We calculated lattice parameter c, volume per atom and formation energy for 8 crystals of space group P-42m. The method was LAK, and the program was VASP.

```
crystal      c (Å)  volume per atom (Å³)  formation energy (eV/atom)
Ga4Sb2AsP   5.9565                 26.28                      −0.347
LiTaCu2Te4  6.6731                 30.73                      −0.494
LiTaCu2Se4  6.2371                 25.83                      −0.820
LiVCu2S4    5.9324                 21.99                      −0.982
LiTaCu2S4   6.0269                 23.45                      −1.021
Li2VCuS4    5.4103                 23.74                      −1.156
ZrHf2MoO8   5.1528                 11.10                      −3.423
ZrHf2NbO8   5.2499                 11.37                      −3.521
```

The volume per atom ranges from 11.10 Å³ for ZrHf2MoO8 to 30.73 Å³ for LiTaCu2Te4. On the whole, the volume per atom follows the formation energy upward.

LiVCu2S4 and Li2VCuS4 go against the tendency. The formation energy is higher for LiVCu2S4, at −0.982 eV/atom against −1.156 eV/atom. Its volume per atom is still smaller, at 21.99 Å³ against 23.74 Å³. The mean volume per atom is 25.15 Å³ among the 5 crystals that contain copper. It is 16.25 Å³ among the others. In the series LiTaCu2S4 23.45 Å³, LiTaCu2Se4 25.83 Å³, LiTaCu2Te4 30.73 Å³, one element moves down a group. The volume per atom rises at each step.